Using the unnamed code with r2SCAN, we computed the substitution energy and maximum gap near the Fermi level of 7 point defects in crystals that contain tin, and the table reports the results.

| crystal | crystal structure | defect | substitution energy (eV) | max. gap near the Fermi level (eV) |
|---|---|---|---|---|
| SnO2 | Pbcn | As-doped, cell of 24 atoms | 7.117 | 0.612 |
| SnPb4TeSe4 | Cm | Al-doped, cell of 30 atoms | 0.816 | 0.672 |
| SnS | Pnma | Br-doped, cell of 32 atoms | 0.659 | 0.995 |
| Ge3SnTe3Se | Pm | Cu-doped, cell of 32 atoms | 0.558 | 0.490 |
| BaSn3S4 | Pm | In-doped, cell of 32 atoms | 0.298 | 0.785 |
| Cu2ZnSnSe4 | I-42m | Y-doped, cell of 32 atoms | -2.979 | 0.282 |
| Cu2ZnSnS4 | I-4 | Lu-doped, cell of 32 atoms | -3.190 | 0.642 |

For these crystals, knowing the substitution energy says little about the maximum gap near the Fermi level. The highest substitution energy in the table belongs to As-doped SnO2 (7.117 eV), and the lowest to Lu-doped Cu2ZnSnS4 (-3.190 eV). Each defect is neutral, and its energy is defined for atoms exchanged with the pure elements.